Computed mean nearest-neighbour distance and lattice parameter c of selected crystals of space group Pmc2_1 that contain germanium

Below are the mean nearest-neighbour distance and lattice parameter c of 11 crystals of space group Pmc2_1 that contain germanium. They were calculated, not measured. The method was PBE, and the program was CP2K. The results do not establish that all of these crystals can be made. Several may exist only on paper.

| crystal | mean nearest-neighbour distance (Å) | c (Å) |
|---|---|---|
| Ni2SiGe | 2.3197 | 5.30 |
| CoPtSiGe | 2.3326 | 5.37 |
| NiPdSiGe | 2.3919 | 5.55 |
| NiPtGe2 | 2.4337 | 5.62 |
| Pt2SiGe | 2.4538 | 5.73 |
| PdPtSiGe | 2.4640 | 5.74 |
| Pd2SiGe | 2.4875 | 5.78 |
| PdPtGe2 | 2.5219 | 5.83 |
| HfNiGe2 | 2.5175 | 6.31 |
| YTaSiGe | 2.6404 | 7.07 |
| YTaGe2 | 2.7170 | 7.14 |

The lattice parameter c and the mean nearest-neighbour distance tend to rise together. This holds for most, though not necessarily all, entries. An exception appears with HfNiGe2 and PdPtGe2. With 6.31 Å, HfNiGe2 has the larger lattice parameter c, while PdPtGe2 has 5.83 Å. The mean nearest-neighbour distance of HfNiGe2, 2.5175 Å, is smaller than the 2.5219 Å of PdPtGe2. Sorted by lattice parameter c, the table starts with Ni2SiGe at 5.30 Å. It ends with YTaGe2 at 7.14 Å. The series Ni2SiGe 5.30 Å, Pd2SiGe 5.78 Å, Pt2SiGe 5.73 Å follows one group of the periodic table downward. The lattice parameter c shows no steady trend along it.